This file covers 14 crystals that contain yttrium. Their volume per atom and density are results of calculations with PET-MAD-S 1.6 in UPET 0.3.1, not measured values.

<table>
<tr><th>crystal</th><th>structure</th><th>volume per atom (Å³)</th><th>density (g/cm³)</th></tr>
<tr><td>YGe</td><td>Cmcm</td><td>22.9</td><td>5.9</td></tr>
<tr><td>YP</td><td>P6_3/mmc</td><td>28.1</td><td>3.5</td></tr>
<tr><td>YScGaInN4</td><td>P2/m</td><td>12.2</td><td>6.4</td></tr>
<tr><td>YSn3</td><td>Cu3Au type</td><td>25.9</td><td>7.1</td></tr>
<tr><td>Y2InN3</td><td>I4/mmm</td><td>14.1</td><td>6.6</td></tr>
<tr><td>YSc2P3</td><td>P4/mmm</td><td>20.3</td><td>3.7</td></tr>
<tr><td>Y2AlIn2N5</td><td>Imm2</td><td>12.6</td><td>6.6</td></tr>
<tr><td>YAlGa2N4</td><td>R-3m</td><td>10.4</td><td>6.2</td></tr>
<tr><td>YAl2GaN4</td><td>Cmmm</td><td>10.2</td><td>5.4</td></tr>
<tr><td>YAlGa2N4</td><td>P-42m</td><td>12.7</td><td>5.1</td></tr>
<tr><td>KYF4</td><td>R-3m</td><td>15.9</td><td>3.6</td></tr>
<tr><td>Y3AlN4</td><td>Cmmm</td><td>13.3</td><td>5.5</td></tr>
<tr><td>Y2O3</td><td>R-3c</td><td>14.6</td><td>5.1</td></tr>
<tr><td>YSc2Al2N5</td><td>Immm</td><td>11.0</td><td>4.6</td></tr>
</table>

The density ranges from 3.5 g/cm³ for YP to 7.1 g/cm³ for YSn3. These data do not suggest a clear dependence of the volume per atom on the density. A crystal's density follows directly from its mean atomic mass and its volume per atom, as the ratio of the two. In units of u and Å³, this ratio multiplied by 1.6605 is the density in g/cm³. Averaged over the 3 crystals that contain indium, the density is 6.5 g/cm³, while the remaining crystals average 5.1 g/cm³.

These calculations do not indicate which of the crystals can actually be made. Some of the entries exist only on paper.